# Results for crystals of space group P2/m: density and mean nearest-neighbour distance

For 8 crystals of space group P2/m, the density and mean nearest-neighbour distance were calculated with EAM using LAMMPS, and the results are gathered in the following table. Whereas the other quantities were calculated, the mean atomic mass is obtained directly from the formula of each crystal.

```
crystal,density (g/cm³),mean nearest-neighbour distance (Å),mean atomic mass (u)
TaMo7,11.2,2.7299,106.6
Ta5W,17.1,2.7952,181.4
TaW,18.0,2.7411,182.4
TaW5,18.9,2.7335,183.4
WMo7,11.3,2.7286,106.9
Fe3NiAu4,14.9,2.6507,126.8
Fe3Ni4Pd3Pt2,12.2,2.5644,92.6
TiTa7,15.2,2.8443,164.3
```

The mean nearest-neighbour distance and the mean atomic mass broadly move together in this set, so that crystals with a larger mean nearest-neighbour distance mostly show a higher mean atomic mass as well. An exception can be seen in TiTa7 compared with TaW5, since TiTa7 has a larger mean nearest-neighbour distance (2.8443 Å as opposed to 2.7335 Å) but a lower mean atomic mass (164.3 u as opposed to 183.4 u). The comparison of TaMo7 with Fe3NiAu4 gives a further exception. Here the larger mean nearest-neighbour distance belongs to TaMo7 (2.7299 Å, against 2.6507 Å for Fe3NiAu4), while the mean atomic mass of TaMo7, at 106.6 u, is lower than the 126.8 u found for Fe3NiAu4. A close match in mean nearest-neighbour distance does not guarantee a similar mean atomic mass: TaW5 and WMo7, with 2.7335 Å and 2.7286 Å, have a mean atomic mass of 183.4 u and 106.9 u respectively. Within this set, TiTa7 has the largest mean nearest-neighbour distance, at 2.8443 Å, whereas Fe3Ni4Pd3Pt2 has the smallest mean nearest-neighbour distance, at 2.5644 Å.